## A table of bulk modulus, mean nearest-neighbour distance and minimum optical phonon frequency for crystals of space group Imm2

The table below lists the bulk modulus, mean nearest-neighbour distance and minimum optical phonon frequency of 11 crystals of space group Imm2, all calculated with PBEsol in the unnamed code.

```
crystal     bulk modulus (GPa)  mean nearest-neighbour distance (Å)  min. optical phonon at Γ (cm⁻¹)
TaNbBi2                    125                                2.851                               81
MgCdHg3Te5                  40                                2.806                               20
In5SbAs2P2                  56                                2.619                               35
TiVGe2                     143                                2.583                              120
Ga2InSbAs2                  57                                2.516                               43
Al5SbAs4                    68                                2.476                               60
Ga3As2P                     74                                2.388                               76
Si5Ge4C                     93                                2.201                               70
WMo3C4                     382                                2.181                              198
HfTaVC3                    296                                2.172                              148
Mg2Zn2CdO5                 126                                1.995                               61
```

No crystal here goes above the minimum optical phonon frequency of WMo3C4, which is 198 cm⁻¹, or below that of MgCdHg3Te5, which is 20 cm⁻¹. As a rule of thumb, the minimum optical phonon frequency tends to be higher where the bulk modulus is higher. There are exceptions. Mg2Zn2CdO5 goes against this: its bulk modulus is higher than that of Ga3As2P (126 GPa against 74 GPa), yet its minimum optical phonon frequency is lower (61 cm⁻¹ against 76 cm⁻¹). Not all of these crystals are known to be makeable. Calculations like these cannot show that, and some of the crystals exist only on paper.